Here we compare 14 crystals of three elements in terms of their shear modulus and transverse speed of sound. The values were computed with SevenNet-0, using SevenNet 0.13.0. The mean atomic mass is not a result of the calculations. It follows directly from the chemical formula.

| crystal | structure | shear modulus (GPa) | transverse speed of sound (km/s) | mean atomic mass (u) |
|---|---|---|---|---|
| NbVSi4 | C2/m | 61 | 3.465 | 42.7 |
| CoCu2S4 | Imma | 25 | 2.300 | 44.9 |
| Mg3CdN | Pm-3m | 22 | 2.380 | 39.9 |
| TiTaW2 | Heusler | 38 | 1.583 | 149.1 |
| WMoN2 | Pmm2 | 90 | 2.710 | 77.0 |
| Hf5TaN6 | Amm2 | 111 | 2.826 | 96.5 |
| MoSiO4 | Cmmm | 81 | 3.909 | 31.3 |
| Rh2SiGe | Pmc2_1 | 42 | 2.198 | 76.6 |
| Zr2SnC | P6_3/mmc | 44 | 2.475 | 78.3 |
| Ni3IrSi8 | Cmmm | 12 | 1.415 | 49.4 |
| CoMoSi | half-Heusler | 25 | 1.851 | 61.0 |
| MgGeO3 | Cm | 45 | 3.252 | 29.0 |
| TiNbO4 | P2_1 | 47 | 3.153 | 34.1 |
| NbAlCo2 | P4/mmm | 45 | 2.458 | 59.4 |

In this set, no crystal exceeds Hf5TaN6 in shear modulus (111 GPa), and none falls below Ni3IrSi8 (12 GPa). Crystals with a higher transverse speed of sound mostly show a higher shear modulus too, even if a few do not follow this pattern. The tendency breaks down for NbVSi4 and Hf5TaN6: NbVSi4 has the higher transverse speed of sound of the two (3.465 km/s against 2.826 km/s), yet its shear modulus (61 GPa) is lower than that of Hf5TaN6 (111 GPa). The same kind of deviation appears for Mg3CdN relative to TiTaW2. Here Mg3CdN has the higher transverse speed of sound, 2.380 km/s against 1.583 km/s, and yet a shear modulus of 22 GPa, which is lower than the value of 38 GPa for TiTaW2. If we separate out the 3 crystals that contain nitrogen, their mean shear modulus comes to 74 GPa, while the rest average 42 GPa.